### Computed maximum gap near the Fermi level and substitution energy of point defects in crystals that contain nitrogen

The table contains 6 point defects in crystals that contain nitrogen together with their maximum gap near the Fermi level and substitution energy, which were calculated with PBEsol in SIESTA.

| crystal | crystal structure | defect | max. gap near the Fermi level (eV) | substitution energy (eV) |
|---|---|---|---|---|
| AlGaIn2N4 | P3m1 | Si-doped, cell of 32 atoms | 0.5 | 1.6 |
| YGaN2 | P-4m2 | Ca-doped, cell of 32 atoms | 0.5 | 2.4 |
| Li4NF | I4_1/a | O-doped, cell of 48 atoms | 1.9 | −2.1 |
| Si2GeN4 | Pm | O-doped, cell of 28 atoms | 1.9 | 0.1 |
| Li5NCl2 | R-3m | O-doped, cell of 32 atoms | 2.1 | −1.9 |
| BN | wurtzite | C-doped, cell of 36 atoms | 4.6 | 5.2 |

The highest substitution energy in the table was found for C-doped BN, at 5.2 eV, while the lowest substitution energy was that of O-doped Li4NF, at −2.1 eV. Across the table, the maximum gap near the Fermi level did not follow the substitution energy in any clear way. The defects had no charge, and the energies assumed that atoms were exchanged with the pure elements.